**Computed minimum direct gaps of selected crystals that contain strontium**

The table lists the minimum direct gaps of 6 crystals that contain strontium, as calculated at the rVV10 level with VASP. Structural relaxation had been performed with PBE before the calculations reported here. Unlike the other quantities, the mean atomic mass follows from the composition alone and was not obtained from the calculations.

```
crystal	minimum direct gap (eV)	mean atomic mass (u)
Sr2SiN2Cl2 (C2/m)	2.93	43.2
Sr2ZrTiO6 (Pmm2)	2.89	41.0
Sr3HfTi2O9 (P4/mmm)	2.08	45.4
Sr4Sb2O (I4/mmm)	1.06	87.1
Sr2Zr2Se5O (Amm2)	0.38	76.9
Sr6SiGeO2 (Pmma)	0.16	65.8
```

Among the crystals listed, the minimum direct gap is largest for Sr2SiN2Cl2, at 2.93 eV, and smallest for Sr6SiGeO2, at 0.16 eV. A tendency is observed for the mean atomic mass to be lower where the minimum direct gap is larger. A departure from this tendency is seen for Sr4Sb2O and Sr6SiGeO2. Although the minimum direct gap of Sr4Sb2O (1.06 eV) is larger than that of Sr6SiGeO2 (0.16 eV), its mean atomic mass is higher, at 87.1 u against 65.8 u.